Consider 8 crystals that contain tantalum. For each of them, mean nearest-neighbour distance and density were calculated with r2SCAN+D3(BJ), using the unnamed code, and the results are collected in the table.

```
crystal,structure,mean nearest-neighbour distance (Å),density (g/cm³)
Ta2NbC3,P-3m1,2.219,12.29
TiTaNb2N4,P3m1,2.170,9.54
YTaO4,P2/c,1.971,7.60
TaMo3Se8,Cm,2.532,7.36
TaNbS4,P-3m1,2.468,5.80
TaNbS4,P-6m2,2.469,5.79
TaMo3S8,Pmm2,2.411,5.51
KNaTa2S6,P4/mmm,2.597,4.61
```

Reading down the column, KNaTa2S6 has the largest mean nearest-neighbour distance, 2.597 Å, and YTaO4 the smallest, 1.971 Å. If the rows are compared pairwise, the one with the larger mean nearest-neighbour distance usually has the lower density. TaMo3Se8 runs against this trend. Its mean nearest-neighbour distance is larger than that of TaMo3S8 (2.532 Å against 2.411 Å), yet its density is higher (7.36 g/cm³ against 5.51 g/cm³).